# Table of formation energy, density, volume per atom and density of states near the Fermi level for a set of crystals of space group Cm that contain carbon

This report covers 9 crystals of space group Cm that contain carbon. Their formation energy, density, volume per atom and density of states near the Fermi level were obtained from PBEsol calculations carried out in VASP 6.6.1 and are given in the following table.

| crystal | formation energy (eV/atom) | density (g/cm³) | volume per atom (Å³) | DOS within 0.2 eV of the Fermi level (states/eV per atom) |
|---|---|---|---|---|
| Si6GeC | 0.14 | 3.0 | 17.43 | 0.07 |
| Si5SnC4 | 0.51 | 3.9 | 12.97 | 0.20 |
| SiSnC | 0.51 | 5.3 | 16.58 | 0.27 |
| Zr2SiC3 | 0.23 | 5.7 | 12.04 | 0.41 |
| Sn5C3 | 0.91 | 6.5 | 20.00 | 0.23 |
| Zr2Hf3C4N | -1.22 | 10.6 | 12.26 | 0.17 |
| TiTa3Nb2C3 | -0.63 | 11.1 | 13.50 | 0.33 |
| ZrTa3WC5 | -0.58 | 13.1 | 11.10 | 0.33 |
| TaW3CN3 | -0.18 | 13.4 | 12.18 | 0.49 |

Among all entries, the density is highest for TaW3CN3, with 13.4 g/cm³, and lowest for Si6GeC, with 3.0 g/cm³. Crystals with a higher density of states near the Fermi level tend to have a higher density as well, although the relation is not strict. SiSnC and Zr2Hf3C4N form an exception: the higher density of states near the Fermi level belongs to SiSnC (0.27 states/eV per atom, compared with 0.17 states/eV per atom), whereas its density (5.3 g/cm³) is lower than that of Zr2Hf3C4N (10.6 g/cm³). The 3 crystals that contain tantalum have a mean density of 12.5 g/cm³, compared with 5.8 g/cm³ for the others.